**Results for films with (100) faces, electron affinity, mean nearest-neighbour distance and minimum direct gap**

The table below lists the electron affinity, mean nearest-neighbour distance and minimum direct gap of 7 films with (100) faces, all calculated with PBE in CP2K.

| crystal | crystal structure | film | electron affinity (eV) | mean nearest-neighbour distance (Å) | minimum direct gap (eV) |
|---|---|---|---|---|---|
| SrBrF(100) | P4/nmm | 10.4 Å | 1.770 | 2.7105 | 4.2 |
| LaTaO4(100) | I-4m2 | 8.0 Å | 2.316 | 1.9959 | 4.0 |
| SrAgSeF(100) | P4/nmm | 6.3 Å | 3.100 | 2.5381 | 0.5 |
| Cd2HgTe2Se(100) | I-4m2 | 4.6 Å | 3.732 | 2.7172 | 1.6 |
| NbNO(100) | I4_1md | 7.8 Å | 5.010 | 1.9236 | 1.5 |
| GeO2(100) | P4_12_12 | 7.4 Å | 5.116 | 1.7647 | 2.5 |
| TiO2(100) | P4_2/mnm | 11.6 Å | 5.591 | 1.8840 | 2.0 |

Looking at the mean nearest-neighbour distance, the extremes are Cd2HgTe2Se(100) at 2.7172 Å and GeO2(100) at 1.7647 Å. The mean nearest-neighbour distance and the electron affinity broadly run against each other here: where the first is larger, the second is usually smaller. One pair that goes against the trend is Cd2HgTe2Se(100) and LaTaO4(100). The mean nearest-neighbour distance is 2.7172 Å for Cd2HgTe2Se(100) and 1.9959 Å for LaTaO4(100), while the electron affinity is 3.732 eV and 2.316 eV, so the electron affinity of Cd2HgTe2Se(100) is larger despite its larger mean nearest-neighbour distance. Despite a very similar mean nearest-neighbour distance, 2.7105 Å and 2.7172 Å, the electron affinity of SrBrF(100) (1.770 eV) is clearly different from that of Cd2HgTe2Se(100) (3.732 eV).